We calculated the ionisation energy, minimum direct gap and electron affinity for 6 films that contain oxygen with RPBE in Quantum ESPRESSO 7.5. The results are given in the table. All crystal structures had been relaxed beforehand with PBE.

| crystal | crystal structure | film | ionisation energy (eV) | minimum direct gap (eV) | electron affinity (eV) |
|---|---|---|---|---|---|
| SiO2(100) | rutile | 10.6 Å | 8.513 | 4.658 | 3.9 |
| SiGeO4(001) | P2_1/c | 7.1 Å | 7.035 | 3.115 | 3.9 |
| ZnWO4(001) | P2/c | 10.0 Å | 7.623 | 3.501 | 4.3 |
| Rh2O3(0001) | R-3c | 7.0 Å | 4.762 | 0.369 | 4.4 |
| ZnO(10-10) | wurtzite | 11.4 Å | 5.670 | 1.030 | 4.6 |
| Ga2O3(100) | C2/m | 6.1 Å | 6.943 | 2.258 | 4.7 |

When the crystals were compared by electron affinity and by minimum direct gap, a larger electron affinity was mostly matched by a smaller minimum direct gap. Comparing Ga2O3(100) with Rh2O3(0001) gave a counterexample. The electron affinity of Ga2O3(100), 4.7 eV, was larger than that of Rh2O3(0001), 4.4 eV, whereas its minimum direct gap, 2.258 eV, was larger than the 0.369 eV found for Rh2O3(0001).